A survey of degree of spin polarisation near the Fermi level, mean nearest-neighbour distance and formation energy in crystals of the CsCl type

Listed below are 14 crystals of the CsCl type together with their degree of spin polarisation near the Fermi level, mean nearest-neighbour distance and formation energy, as calculated with WC in GPAW 26.7.0.

| crystal | degree of spin polarisation (%) | mean nearest-neighbour distance (Å) | formation energy (eV/atom) |
|---|---|---|---|
| CoRu | 50 | 2.508 | 0.35 |
| VPt | 44 | 2.676 | -0.20 |
| FePd | 83 | 2.609 | 0.10 |
| FeNi | 79 | 2.442 | 0.11 |
| CoGe | 46 | 2.505 | -0.09 |
| CoAg | 73 | 2.614 | 0.55 |
| CoPt | 82 | 2.582 | 0.12 |
| FeRu | 21 | 2.534 | 0.20 |
| CoPb | 23 | 2.812 | 0.55 |
| MnRu | 66 | 2.564 | 0.11 |
| CoSn | 63 | 2.694 | 0.09 |
| FeRh | 75 | 2.580 | 0.02 |
| TiCu | 2 | 2.638 | -0.06 |
| FeCo | 61 | 2.435 | -0.03 |

No clear connection between the mean nearest-neighbour distance and the degree of spin polarisation near the Fermi level emerges from these data. No simple group trend appears in CoGe 46 %, CoSn 63 %, CoPb 23 %: as one element moves down its group, the degree of spin polarisation near the Fermi level does not change monotonically. Of the crystals in the table, FePd has the highest degree of spin polarisation near the Fermi level, at 83 %, and TiCu the lowest, at 2 %.